## Calculated volume per atom and density of crystals that contain titanium

For 8 crystals that contain titanium, the volume per atom and density were calculated with r2SCAN in VASP 6.6.1, and the results are collected in the following table. The mean atomic mass given in the table is not a result of the calculations but follows directly from the formula.

| crystal | volume per atom (Å³) | mean atomic mass (u) | density (g/cm³) |
|---|---|---|---|
| YSc2TiO6 (R32) | 12.3 | 32.27 | 4.373 |
| Cs3KTi2Ag4Te8 (Amm2) | 35.9 | 110.32 | 5.110 |
| Ti3V3C2N4 (C2/m) | 9.3 | 31.37 | 5.610 |
| Ba4Zr3TiO12 (P4/mmm) | 14.4 | 53.14 | 6.134 |
| Ba2ZrTiO6 (Cmcm) | 13.8 | 50.97 | 6.141 |
| ZrTiInC (P-6m2) | 16.8 | 66.48 | 6.591 |
| TiMo3 (Fm-3m) | 15.6 | 83.93 | 8.931 |
| TiW7 (P2/m) | 15.9 | 166.84 | 17.397 |

The largest volume per atom in the table is found for Cs3KTi2Ag4Te8 (35.9 Å³), and the smallest volume per atom for Ti3V3C2N4 (9.3 Å³). A tendency is seen for the volume per atom to increase with the mean atomic mass: crystals with a higher mean atomic mass mostly show a larger volume per atom. Comparison of TiMo3 with ZrTiInC shows a departure from this pattern. The mean atomic mass of TiMo3 is higher (83.93 u compared with 66.48 u), whereas its volume per atom is smaller (15.6 Å³ compared with 16.8 Å³).